# Hydrogen interstitials in crystals that contain carbon: defect formation energy and maximum shift of a host atom

The table below lists defect formation energy and maximum shift of a host atom for 11 hydrogen interstitials in crystals that contain carbon, all calculated with PET-OMat-S in UPET 0.3.1.

```
crystal,crystal structure,defect,defect formation energy (eV),max. shift of a host atom (Å)
Nb2C,CdI2 type,"H interstitial, −1% biaxial strain in the (0001) plane, cell of 28 atoms",-0.487,0.03
WSiC2,P6_3mc,"H interstitial, cell of 33 atoms",-0.140,0.04
TaMoC2,P-6m2,"H interstitial, cell of 37 atoms",0.034,0.06
TiWMoC2,R3m,"H interstitial, cell of 36 atoms",-0.260,0.06
Zr2TaC2N,I4/mmm,"H interstitial, cell of 31 atoms",1.224,0.07
HfC,rock salt,"H interstitial, cell of 33 atoms",0.694,0.09
ZrHfCN,R3m,"H interstitial, cell of 29 atoms",1.185,0.09
Hf5CN4,R-3m,"H interstitial, cell of 31 atoms",1.335,0.14
SiC,R3m,"H interstitial, cell of 41 atoms",1.984,0.16
Si5SnC6,P3m1,"H interstitial, cell of 49 atoms",1.069,0.17
GeC,wurtzite,"H interstitial, cell of 49 atoms",1.797,0.53
```

The defect formation energy runs from −0.487 eV for the H interstitial in Nb2C up to 1.984 eV for the H interstitial in SiC. There is a general tendency for a larger maximum shift of a host atom to come with a higher defect formation energy. Compare the H interstitial in Si5SnC6 with the H interstitial in Zr2TaC2N: maximum shift of a host atom is 0.17 Å and 0.07 Å, defect formation energy is 1.069 eV and 1.224 eV. So the H interstitial in Si5SnC6 has the larger maximum shift of a host atom but the lower defect formation energy.